Volume per atom and formation energy across crystals of four elements, computed values

This report covers 14 crystals of four elements. Their volume per atom and formation energy were obtained from PBEsol calculations carried out with VASP 6.6.1. We list the mean atomic mass as well, but it is fixed by the formula and not computed in these runs.

| crystal | volume per atom (Å³) | formation energy (eV/atom) | mean atomic mass (u) |
|---|---|---|---|
| Al3GaInSb5 (Imm2) | 30.190 | −0.0956 | 87.4 |
| LiTaTlP3 (Ama2) | 18.989 | −0.1360 | 80.9 |
| TaNb3Bi2As2 (Cm) | 19.667 | −0.2000 | 128.4 |
| TiV2WSi4 (Pmm2) | 13.642 | −0.3903 | 55.7 |
| MgHg4SeS4 (R3m) | 25.579 | −0.4143 | 103.4 |
| TiSn3Te4S4 (C2/m) | 26.803 | −0.4269 | 86.9 |
| Ti3NbAl6Ni2 (P2/m) | 14.591 | −0.4513 | 43.0 |
| InHgH2O2 (C2) | 13.032 | −0.7106 | 58.2 |
| TaNbCN (P31m) | 10.952 | −0.8317 | 75.0 |
| NaLaSn2O6 (P4/mmm) | 13.212 | −2.1888 | 49.5 |
| BaSr3CaO5 (Cm) | 17.034 | −2.7982 | 52.0 |
| Sc2TiSbO6 (R3) | 12.133 | −2.8189 | 35.6 |
| RbNaMgF4 (P4/mmm) | 16.855 | −2.8862 | 29.8 |
| Ca2TiNbO6 (P4/mmm) | 12.038 | −3.0612 | 31.7 |

The formation energy spans the range from −3.0612 eV/atom for Ca2TiNbO6 to −0.0956 eV/atom for Al3GaInSb5. Crystals with a higher mean atomic mass tend to have a higher formation energy as well, though this is not a strict rule. Compare MgHg4SeS4 with LiTaTlP3. Although MgHg4SeS4 has a higher mean atomic mass (103.4 u versus 80.9 u), its formation energy is lower (−0.4143 eV/atom versus −0.1360 eV/atom). If we split the table into the 5 crystals that contain oxygen and the rest, the mean formation energy comes out at −2.3155 eV/atom and −0.6480 eV/atom respectively.